**Crystals of the NiAs type: calculated formation energy, density and lattice parameter a**

The formation energy, density and lattice parameter a of 10 crystals of the NiAs type were calculated with PET-OMat-S, using UPET 0.3.1, and are collected in the table.

```
crystal	formation energy (eV/atom)	density (g/cm³)	a (Å)
RuSi	-0.388	7.482	3.32
NiSi	-0.376	5.623	3.50
HfGe	-0.494	9.941	3.80
InS	-0.348	5.193	3.91
NiTe	-0.189	8.400	4.01
TaCu	0.618	12.374	4.06
RhPb	-0.050	12.106	4.12
CdTe	-0.249	6.805	4.35
InTe	-0.285	6.383	4.39
SnBi	0.091	8.088	4.54
```

Across the table, formation energy and lattice parameter a tend to increase together: crystals with a higher formation energy mostly have a larger lattice parameter a. Comparing TaCu with InTe gives a counterexample. The formation energy of TaCu (0.618 eV/atom) exceeds that of InTe (-0.285 eV/atom), while the lattice parameter a of TaCu (4.06 Å) is smaller than that of InTe (4.39 Å). The smallest lattice parameter a in the table is that of RuSi (3.32 Å), and the largest lattice parameter a is that of SnBi (4.54 Å). Separating the 3 crystals that contain tellurium from the others gives mean lattice parameter a values of 4.25 Å and 3.89 Å, respectively.